This entry covers 6 crystals of two elements. Their mean nearest-neighbour distance, maximum zone-centre phonon frequency without LO shift, minimum optical phonon frequency and Young's modulus come from optB86b-vdW calculations run in VASP.

| crystal | mean nearest-neighbour distance (Å) | max. phonon at Γ, no LO shift (cm⁻¹) | min. optical phonon at Γ (cm⁻¹) | Young's modulus (GPa) |
|---|---|---|---|---|
| LiAl (Fd-3m) | 2.75 | 363.3 | 268.9 | 83 |
| WS2 (P6_3/mmc) | 2.42 | 433.2 | 26.2 | 104 |
| ThBi (NiAs type) | 3.26 | 125.1 | 80.3 | 68 |
| Co2P (antifluorite) | 2.22 | 409.3 | 304.4 | 295 |
| ThSn3 (Cu3Au type) | 3.34 | 137.3 | 76.8 | 85 |
| LiGa (Fd-3m) | 2.69 | 359.0 | 167.1 | 69 |

- As a rule, the maximum zone-centre phonon frequency without LO shift and the Young's modulus go up together here, though not in every case.
- LiAl and ThSn3 go against this: LiAl has a maximum zone-centre phonon frequency without LO shift of 363.3 cm⁻¹ and ThSn3 one of 137.3 cm⁻¹, but the Young's modulus is 83 GPa for LiAl and 85 GPa for ThSn3, so that of LiAl is lower.
- The highest Young's modulus belongs to Co2P, and the lowest to ThBi.